# Results for crystals of two elements: volume per atom and density

Calculated values of volume per atom and density follow for 9 crystals of two elements. Method: LDA. Program: ABINIT 10.8.3. The mean atomic mass comes from the formula, not from the calculations.

```json
[
  {"crystal": "TaSe2 (CdI2 type)", "volume per atom (Å³)": 20.41, "density (g/cm³)": 9.19, "mean atomic mass (u)": 112.96},
  {"crystal": "TiMo (Cmmm)", "volume per atom (Å³)": 15.01, "density (g/cm³)": 7.96, "mean atomic mass (u)": 71.91},
  {"crystal": "TiNb (Cmmm)", "volume per atom (Å³)": 16.43, "density (g/cm³)": 7.11, "mean atomic mass (u)": 70.39},
  {"crystal": "ZrC (NiAs type)", "volume per atom (Å³)": 12.50, "density (g/cm³)": 6.86, "mean atomic mass (u)": 51.62},
  {"crystal": "ZnO (wurtzite)", "volume per atom (Å³)": 11.30, "density (g/cm³)": 5.98, "mean atomic mass (u)": 40.69},
  {"crystal": "MoS2 (P-3m1)", "volume per atom (Å³)": 16.45, "density (g/cm³)": 5.39, "mean atomic mass (u)": 53.36},
  {"crystal": "CuS (zinc blende)", "volume per atom (Å³)": 16.29, "density (g/cm³)": 4.87, "mean atomic mass (u)": 47.80},
  {"crystal": "MnO2 (P-3m1)", "volume per atom (Å³)": 10.01, "density (g/cm³)": 4.81, "mean atomic mass (u)": 28.98},
  {"crystal": "NbAl3 (I4/mmm)", "volume per atom (Å³)": 15.29, "density (g/cm³)": 4.72, "mean atomic mass (u)": 43.46}
]
```

On the whole, the mean atomic mass is higher where the volume per atom is larger. MoS2 and TiMo are an exception. The volume per atom of MoS2, 16.45 Å³, exceeds that of TiMo, 15.01 Å³, yet the mean atomic mass of MoS2 is lower: 53.36 u against 71.91 u. The smallest volume per atom is that of MnO2, 10.01 Å³. The largest is that of TaSe2, 20.41 Å³.

As a rule, LDA underestimates volumes slightly and hence overestimates densities.